Screening of crystals that contain silicon by density and mean nearest-neighbour distance

This table brings together the density and mean nearest-neighbour distance of 17 crystals that contain silicon. The numbers come from calculations with optB88-vdW in VASP. One column, the mean atomic mass, is simply worked out from the formula rather than calculated.

```json
[
  {"crystal": "SiS2", "structure": "Ibam", "density (g/cm³)": 2.10, "mean atomic mass (u)": 31, "mean nearest-neighbour distance (Å)": 2.151},
  {"crystal": "CaAlSiH", "structure": "P3m1", "density (g/cm³)": 2.30, "mean atomic mass (u)": 24, "mean nearest-neighbour distance (Å)": 2.084},
  {"crystal": "Si4GeC", "structure": "P3m1", "density (g/cm³)": 3.08, "mean atomic mass (u)": 33, "mean nearest-neighbour distance (Å)": 2.197},
  {"crystal": "Si3Ge", "structure": "R3m", "density (g/cm³)": 3.08, "mean atomic mass (u)": 39, "mean nearest-neighbour distance (Å)": 2.379},
  {"crystal": "Si4GeC3", "structure": "P3m1", "density (g/cm³)": 3.36, "mean atomic mass (u)": 28, "mean nearest-neighbour distance (Å)": 1.964},
  {"crystal": "Si3Sn", "structure": "P3m1", "density (g/cm³)": 3.50, "mean atomic mass (u)": 51, "mean nearest-neighbour distance (Å)": 2.439},
  {"crystal": "TiSi2", "structure": "Fddd", "density (g/cm³)": 4.01, "mean atomic mass (u)": 35, "mean nearest-neighbour distance (Å)": 2.549},
  {"crystal": "Si3Sn5", "structure": "P-43m", "density (g/cm³)": 4.68, "mean atomic mass (u)": 85, "mean nearest-neighbour distance (Å)": 2.677},
  {"crystal": "Co2NiSi6", "structure": "P-3m1", "density (g/cm³)": 4.88, "mean atomic mass (u)": 38, "mean nearest-neighbour distance (Å)": 2.311},
  {"crystal": "SiGeO4", "structure": "Cmmm", "density (g/cm³)": 5.19, "mean atomic mass (u)": 27, "mean nearest-neighbour distance (Å)": 1.819},
  {"crystal": "LaRu2Si2", "structure": "I4/mmm", "density (g/cm³)": 7.33, "mean atomic mass (u)": 79, "mean nearest-neighbour distance (Å)": 2.572},
  {"crystal": "ZrTaSiGe", "structure": "Pmmm", "density (g/cm³)": 8.71, "mean atomic mass (u)": 93, "mean nearest-neighbour distance (Å)": 2.675},
  {"crystal": "W3MoSi8", "structure": "C2/m", "density (g/cm³)": 8.74, "mean atomic mass (u)": 73, "mean nearest-neighbour distance (Å)": 2.607},
  {"crystal": "VW2Si3Ge3", "structure": "I4mm", "density (g/cm³)": 9.14, "mean atomic mass (u)": 80, "mean nearest-neighbour distance (Å)": 2.618},
  {"crystal": "W4Si3Ge5", "structure": "Imm2", "density (g/cm³)": 10.99, "mean atomic mass (u)": 99, "mean nearest-neighbour distance (Å)": 2.651},
  {"crystal": "HfPtSi", "structure": "half-Heusler", "density (g/cm³)": 11.74, "mean atomic mass (u)": 134, "mean nearest-neighbour distance (Å)": 2.643},
  {"crystal": "CoPtSi", "structure": "P6_3/mmc", "density (g/cm³)": 12.22, "mean atomic mass (u)": 94, "mean nearest-neighbour distance (Å)": 2.429}
]
```

Si3Sn5 stands out with the largest mean nearest-neighbour distance in the table (2.677 Å), and SiGeO4 has the smallest mean nearest-neighbour distance (1.819 Å). As a rule, though not without exceptions, a crystal with a larger mean nearest-neighbour distance in this table also has a higher mean atomic mass. Compare W3MoSi8 with CoPtSi: the mean nearest-neighbour distance is larger for W3MoSi8 (2.607 Å against 2.429 Å), while the mean atomic mass is lower (73 u against 94 u).